Using MACE at the MACE-MPA-0 level, I obtained the minimum optical phonon frequency and maximum zone-centre phonon frequency without LO shift of 8 crystals that contain lead, as listed below. Unlike the other columns, the mean atomic mass comes from the formula and not from any calculation.

\begin{tabular}{lrrrr}
\hline
crystal & structure & min. optical phonon at Γ (cm⁻¹) & mean atomic mass (u) & max. phonon at Γ, no LO shift (cm⁻¹) \\
\hline
CaGe2PbO6 & P4/mmm & -104.71 & 49 & 688.10 \\
MgZr2PbO6 & P4/mmm & -213.27 & 51 & 811.82 \\
BaSrZrPbO6 & Pmmm & -130.34 & 62 & 699.42 \\
NbPb2SbO6 & Pmm2 & -123.55 & 73 & 793.79 \\
ZrSn2Pb3O9 & P4/mmm & -120.99 & 73 & 702.93 \\
Pb2BiPO6 & P4/mmm & -574.64 & 75 & 994.51 \\
FePb2O3 & Immm & -150.41 & 86 & 436.12 \\
PbSnS2 & P4/mmm & -102.83 & 98 & 125.81 \\
\hline
\end{tabular}

In most cases, the crystal with the higher maximum zone-centre phonon frequency without LO shift has the lower minimum optical phonon frequency. Not every pair follows this. For ZrSn2Pb3O9 the maximum zone-centre phonon frequency without LO shift is 702.93 cm⁻¹ and for FePb2O3 it is 436.12 cm⁻¹, so ZrSn2Pb3O9 has the higher maximum zone-centre phonon frequency without LO shift, yet the minimum optical phonon frequency of ZrSn2Pb3O9, −120.99 cm⁻¹, is higher than that of FePb2O3, −150.41 cm⁻¹.

Where the table gives a negative phonon frequency, the frequency is in fact imaginary. I take this to mean that the structure cannot be stable in this form.